Sheets that contain boron: calculated layer spacing, energy above the bulk and ionisation energy

Here we have 8 sheets that contain boron, and for each of them the layer spacing, energy above the bulk and ionisation energy as calculated with rev-vdW-DF2. The calculations were run in VASP 6.6.1.

| crystal | form | layer spacing (Å) | energy above the bulk (J/m²) | ionisation energy (eV) |
|---|---|---|---|---|
| B3P2N | 2 layers | 3.45 | 0.4 | 4.66 |
| B2AsN | 2 layers | 4.48 | 0.3 | 5.44 |
| B2SeC | 3 layers | 5.93 | 0.4 | 4.08 |
| BAs | 2 layers | 3.69 | 0.3 | 5.15 |
| BP | 2 layers | 3.58 | 0.4 | 5.37 |
| InB2N3 | 2 layers | 3.16 | 0.4 | 5.66 |
| BN | 4 layers | 3.26 | 0.4 | 5.86 |
| B2O3 | 4 layers | 3.04 | 0.3 | 7.33 |

On the whole, crystals with a higher ionisation energy have a smaller layer spacing, though there are exceptions. B2AsN does not fit this tendency: its ionisation energy is higher than that of B3P2N (5.44 eV against 4.66 eV), yet its layer spacing is larger (4.48 Å against 3.45 Å).